**On the effective hole mass, band gap, mean nearest-neighbour distance and formation energy of crystals of space group Ama2**

The following table gives the effective hole mass, band gap, mean nearest-neighbour distance and formation energy of 9 crystals of space group Ama2. Every value in it was calculated with r2SCAN in VASP.

```
crystal     hole mass (mₑ)  band gap (eV)  mean nearest-neighbour distance (Å)  formation energy (eV/atom)
Cu2HgSiTe4           0.140          0.296                               2.5974                      -0.122
Ga4TeSeS2            0.508          0.360                               2.5614                      -0.428
CdAg2SnS4            0.316          0.400                               2.4563                      -0.450
Ga2HgS4              0.519          1.058                               2.3085                      -0.621
Ga2CdS4              0.605          1.419                               2.3015                      -0.792
GaInCdS4             0.694          1.683                               2.3331                      -0.795
Ag2GePbO4            2.496          1.744                               1.9741                      -1.057
ZnIn2S4              0.635          1.800                               2.4015                      -0.806
La2YNbO7             1.708          3.422                               2.1186                      -3.674
```

At one end of the range in effective hole mass stands Ag2GePbO4 with 2.496 mₑ, at the other Cu2HgSiTe4 with 0.140 mₑ. Where the formation energy is higher, the effective hole mass is mostly smaller. Not every pair fits. For Ga4TeSeS2 and CdAg2SnS4 the formation energy is -0.428 eV/atom and -0.450 eV/atom, the effective hole mass 0.508 mₑ and 0.316 mₑ, so Ga4TeSeS2 has the larger effective hole mass in spite of its higher formation energy. The mean effective hole mass is 0.546 mₑ for the 6 crystals that contain sulfur and 1.448 mₑ for all others.